Elemental crystals: shear modulus, elastic constant C11, Fermi velocity and elastic constant C12

Below are 9 elemental crystals with their shear modulus, elastic constant C11, Fermi velocity and elastic constant C12. All values are calculated: revPBE, run in GPAW 26.7.0.

```
crystal  structure  shear modulus (GPa)  C11 (GPa)  mean Fermi velocity (×10⁵ m/s)  C12 (GPa)
Au             fcc                   18     140.19                            13.2     119.25
Nb             bcc                   27     235.56                             5.4     129.35
Ti             fcc                   37     129.88                             3.3      92.40
Cu             fcc                   47     158.83                            10.8     110.46
Pt             fcc                   55     287.28                             3.9     205.08
Ta             bcc                   65     256.12                             5.8     155.27
Mo             bcc                  117     446.27                             7.6     152.92
W              bcc                  148     503.83                             7.9     194.48
Ir             fcc                  217     569.42                             7.7     222.17
```

The Fermi velocity is highest for Au, with 13.2 ×10⁵ m/s, and lowest for Ti, with 3.3 ×10⁵ m/s. There is no obvious link between the elastic constant C11 and the Fermi velocity in these data.